# Calculated band gap and longitudinal speed of sound for crystals that contain sulfur

The band gap and longitudinal speed of sound of 6 crystals that contain sulfur, calculated at the PBEsol level with GPAW, are listed in the table.

```
crystal,band gap (eV),longitudinal speed of sound (km/s)
Na2LiY3S6 (C2/m),2.1,5.3
Na3SbS4 (I-43m),1.9,3.3
Al2CuAgS4 (I-4),1.6,5.6
Zn2HgSeS2 (P3m1),0.6,4.0
MgGeCS (Pmm2),0.4,6.5
ZnS (rock salt),0.0,5.7
```

In most cases, the longitudinal speed of sound is lower where the band gap is larger. One counterexample is found in Na2LiY3S6, whose band gap is larger than that of Na3SbS4 (2.1 eV against 1.9 eV) while its longitudinal speed of sound is higher (5.3 km/s against 3.3 km/s). With 2.1 eV, the band gap of Na2LiY3S6 is the largest in the set. The smallest band gap, 0.0 eV, is calculated for ZnS.